**Computed net spin moment per atom and band gap of crystals that contain fluorine**

The net spin moment per atom and band gap of 6 crystals that contain fluorine were calculated with HSE06 in VASP 6.6.1 and are listed below. The crystal structures were relaxed beforehand with PBEsol. The mean atomic mass is not a calculated result. It follows from the formula.

| crystal | structure | mean atomic mass (u) | net moment per atom (μB) | band gap (eV) |
|---|---|---|---|---|
| Mg2FeNiF8 | Immm | 26.26 | 0.50 | 3.3 |
| RbKMnF4 | I4mm | 36.50 | 0.71 | 4.1 |
| Rb2KCrF6 | Fm-3m | 37.60 | 0.30 | 6.0 |
| K2MnF6 | Fm-3m | 27.46 | 0.33 | 5.5 |
| Rb2MnF6 | Fm-3m | 37.76 | 0.33 | 5.6 |
| Na2MnF6 | Fm-3m | 23.88 | 0.33 | 5.4 |

In most cases, the crystal with the larger net spin moment per atom has the smaller band gap. An exception: the net spin moment per atom of RbKMnF4 is larger than that of Mg2FeNiF8 (0.71 μB against 0.50 μB), but its band gap is larger (4.1 eV against 3.3 eV). The largest net spin moment per atom belongs to RbKMnF4, at 0.71 μB. The smallest belongs to Rb2KCrF6, at 0.30 μB.